### Maximum shift of a host atom, outward shift of the neighbours and defect formation energy of germanium vacancies

Here we give the maximum shift of a host atom, outward shift of the neighbours and defect formation energy for 13 germanium vacancies. These are calculated values, obtained with PBEsol in GPAW.

| crystal | crystal structure | defect | max. shift of a host atom (Å) | mean outward shift of neighbours (Å) | defect formation energy (eV) |
|---|---|---|---|---|---|
| Si4Ge4SnC | Cm | Ge vacancy (site 4 of 4), cell of 29 atoms | 1.0 | −0.557 | 1.66 |
| SiGe11 | P3m1 | Ge vacancy (site 4 of 11), cell of 35 atoms | 0.5 | −0.482 | 2.13 |
| Ge3Sn | P3m1 | Ge vacancy (site 2 of 9), cell of 35 atoms | 0.5 | −0.391 | 2.01 |
| GeTe | R3m | Ge vacancy, cell of 31 atoms | 0.1 | 0.005 | 0.68 |
| GeSnSe4 | I-4 | Ge vacancy, +0.8% biaxial strain in the (001) plane, cell of 29 atoms | 0.9 | −0.608 | 1.84 |
| SiGe2 | I4_1/amd | Ge vacancy, cell of 29 atoms | 0.5 | −0.404 | 3.01 |
| GeAsSe | – | Ge vacancy (site 1 of 2), sheet, cell of 23 atoms | 0.9 | −0.578 | 2.17 |
| Si4Ge5Sn | R3m | Ge vacancy (site 3 of 5), cell of 29 atoms | 2.1 | −0.527 | 1.28 |
| GeSnO4 | Pmn2_1 | Ge vacancy, cell of 23 atoms | 0.3 | 0.123 | 11.77 |
| In2GeTe4 | – | Ge vacancy, sheet, cell of 27 atoms | 0.3 | −0.057 | 0.98 |
| SiGe5 | Imm2 | Ge vacancy (next to 3 Ge and 1 Si), cell of 29 atoms | 0.5 | −0.394 | 2.72 |
| SiGe7 | R3m | Ge vacancy (site 1 of 3), +1.6% biaxial strain in the (111) plane, cell of 31 atoms | 0.4 | −0.197 | 2.80 |
| SiGe | zinc blende | Ge vacancy, cell of 53 atoms | 0.3 | −0.280 | 2.88 |

Sorting the table by outward shift of the neighbours shows the maximum shift of a host atom mostly decreasing as the outward shift of the neighbours increases. The rule does not hold for every pair. Although the Ge vacancy in Si4Ge5Sn has the larger outward shift of the neighbours (−0.527 Å, compared with −0.608 Å for the Ge vacancy in GeSnSe4), its maximum shift of a host atom of 2.1 Å is larger than the 0.9 Å of the Ge vacancy in GeSnSe4. The outward shift of the neighbours ranges from −0.608 Å for the Ge vacancy in GeSnSe4 to 0.123 Å for the Ge vacancy in GeSnO4. Each defect is neutral, and its energy is for atoms exchanged with the pure elements.